The shear modulus, density, maximum zone-centre phonon frequency without LO shift and Poisson's ratio of crystals of space group C2/m from calculation

The following table gives 17 crystals of space group C2/m together with their shear modulus, density, maximum zone-centre phonon frequency without LO shift and Poisson's ratio, as obtained from PBE+D3(BJ) calculations run in VASP.

```
crystal     shear modulus (GPa)  density (g/cm³)  max. phonon at Γ, no LO shift (cm⁻¹)  Poisson's ratio
AsPTe3                       27             6.19                                   276            0.200
ZrHf2Se2S4                   27             6.01                                   317            0.209
PtSnS4                       27             5.87                                   330            0.236
ZrPtS4                       20             5.71                                   343            0.278
GaAuBr4                       7             5.66                                   316            0.273
LiBiI4                        8             5.53                                   223            0.260
InS                          20             5.30                                   290            0.267
BiBr3                         5             5.23                                   165            0.287
ZnCdBr4                      10             5.08                                   176            0.291
LiBiBr4                       8             5.00                                   246            0.269
AgAsBr4                       8             4.96                                   215            0.296
CdHgCl4                       8             4.93                                   218            0.338
GeSeS                        21             4.88                                   342            0.266
InAgCl4                       8             4.02                                   280            0.306
LiBiCl4                       8             3.87                                   267            0.269
CaMg2Cl6                     12             2.33                                   346            0.265
B2PN                         64             2.31                                  1246            0.227
```

The maximum zone-centre phonon frequency without LO shift is highest for B2PN (1246 cm⁻¹) and lowest for BiBr3 (165 cm⁻¹). A higher shear modulus and a higher maximum zone-centre phonon frequency without LO shift tend to go together in these crystals, even if not every crystal fits the pattern. Look at ZnCdBr4 and GaAuBr4 to see that the rule is not strict: ZnCdBr4 has a higher shear modulus (10 GPa against 7 GPa), but a lower maximum zone-centre phonon frequency without LO shift (176 cm⁻¹ against 316 cm⁻¹). Another exception is found with AsPTe3 and CaMg2Cl6. AsPTe3 has the higher shear modulus of the two (27 GPa against 12 GPa), yet its maximum zone-centre phonon frequency without LO shift is lower than that of CaMg2Cl6 (276 cm⁻¹ against 346 cm⁻¹).